The table below lists the maximum atomic spin moment and formation energy of 18 crystals of four elements. I calculated all values with PBE+U in VASP 6.6.1.

```
crystal               max. spin moment of an atom (μB)  formation energy (eV/atom)
K4Mn3CdF12 (Cmmm)                                 4.67                       -2.95
K3Mn2NiF9 (P6_3/mmc)                              4.65                       -2.89
Cs2MnP2O7 (Cc)                                    4.62                       -2.64
Li5Mn5Sn2O12 (C2)                                 4.60                       -2.11
Na11Mn2Ag3O9 (P3)                                 4.51                       -1.33
Mn6CrCdO12 (R-3)                                  3.99                       -1.93
Sr2Ca2Mn2O7 (P2_1/c)                              3.80                       -2.78
Ba5Mn2SbO10 (I4/mmm)                              3.79                       -2.51
Ba2Mg2FeF10 (C2/m)                                3.78                       -3.74
CrAg2O2F (C2/m)                                   2.98                       -1.51
LiCr2IO6 (P-31m)                                  2.88                       -1.64
Rb2MnOF4 (Cmcm)                                   2.82                       -2.60
Li6CoB4O10 (P-1)                                  2.74                       -2.56
CsRb3Cr2F12 (P-4m2)                               2.01                       -2.98
VNiBi2O8 (Imm2)                                   1.79                       -1.57
K2NiAgF6 (Fm-3m)                                  1.74                       -2.38
V3SnO4F6 (Fm-3m)                                  1.23                       -2.52
CsBaVF7 (Cmcm)                                    1.01                       -3.41
```

In this table Na11Mn2Ag3O9 has the highest formation energy, -1.33 eV/atom, and Ba2Mg2FeF10 the lowest, -3.74 eV/atom. I looked for a connection between the formation energy and the maximum atomic spin moment but see none that is clear. Some of these crystals exist only on paper, and calculations like mine do not show which of them can be made.